# Table of density of states near the Fermi level, maximum atomic spin moment and Fermi velocity for crystals of two elements

Calculations with rSCAN in VASP yield the density of states near the Fermi level, maximum atomic spin moment and Fermi velocity for 9 crystals of two elements. These values make up the table. The crystal structures had been relaxed beforehand with a different method, PBEsol.

| crystal | DOS within 0.2 eV of the Fermi level (states/eV per atom) | max. spin moment of an atom (μB) | mean Fermi velocity (×10⁵ m/s) |
|---|---|---|---|
| FeCo (CsCl type) | 0.388 | 2.99 | 6.1 |
| CoSi (CsCl type) | 0.406 | 0.89 | 3.3 |
| GdGa (CsCl type) | 0.437 | 6.86 | 5.3 |
| CoCu3 (Pmm2) | 0.481 | 1.88 | 4.5 |
| FeCo (Cmmm) | 0.520 | 2.77 | 5.5 |
| GdGa (Cmcm) | 0.669 | 6.94 | 3.7 |
| CoPt (Pmma) | 0.791 | 2.14 | 3.6 |
| NiCu (Pmmn) | 0.900 | 0.43 | 2.6 |
| TaCo (WC type) | 0.943 | 1.20 | 3.2 |

The density of states near the Fermi level mostly falls as the Fermi velocity rises. FeCo (Cmmm) and CoSi form an exception. The Fermi velocity of FeCo (Cmmm) (5.5 ×10⁵ m/s) is higher than that of CoSi (3.3 ×10⁵ m/s). Even so, the density of states near the Fermi level of FeCo (Cmmm) (0.520 states/eV per atom) is higher than that of CoSi (0.406 states/eV per atom). Of all crystals in the table, TaCo has the highest density of states near the Fermi level, at 0.943 states/eV per atom. The lowest density of states near the Fermi level belongs to FeCo (CsCl type), at 0.388 states/eV per atom.